The table lists volume per atom, lattice parameter c and density of states near the Fermi level for 11 crystals of space group P6/mmm that contain boron, calculated with WC in GPAW 26.7.0. The column of mean atomic mass was taken from the formulas, not computed.

```
crystal  volume per atom (Å³)  mean atomic mass (u)  c (Å)  DOS within 0.2 eV of the Fermi level (states/eV per atom)
TiB2                    8.408                 23.16   3.20                                                      0.137
CrB2                    7.474                 24.54   2.98                                                      0.803
ScB2                    9.839                 22.19   3.49                                                      0.308
VB2                     7.733                 24.19   3.01                                                      0.403
TaB2                    9.081                 67.52   3.30                                                      0.341
FeB2                    7.152                 25.82   2.72                                                      0.775
MoB2                    8.661                 39.19   3.30                                                      0.492
HfB2                    9.807                 66.70   3.47                                                      0.096
NbB2                    9.106                 38.18   3.29                                                      0.343
MgB2                    9.498                 15.31   3.51                                                      0.233
YB2                    11.822                 36.84   3.82                                                      0.328
```

- Of all entries, YB2 reaches the largest lattice parameter c (3.82 Å), while FeB2 has the smallest (2.72 Å).
- The volume per atom and the lattice parameter c tend to increase together across the table.
- The trend breaks for NbB2 and MoB2. Although the volume per atom of NbB2 is larger, at 9.106 Å³ against 8.661 Å³, its lattice parameter c of 3.29 Å is smaller than the 3.30 Å of MoB2.
- Replacing one element by its heavier group neighbours raises the lattice parameter c each time: VB2 3.01 Å, NbB2 3.29 Å, TaB2 3.30 Å.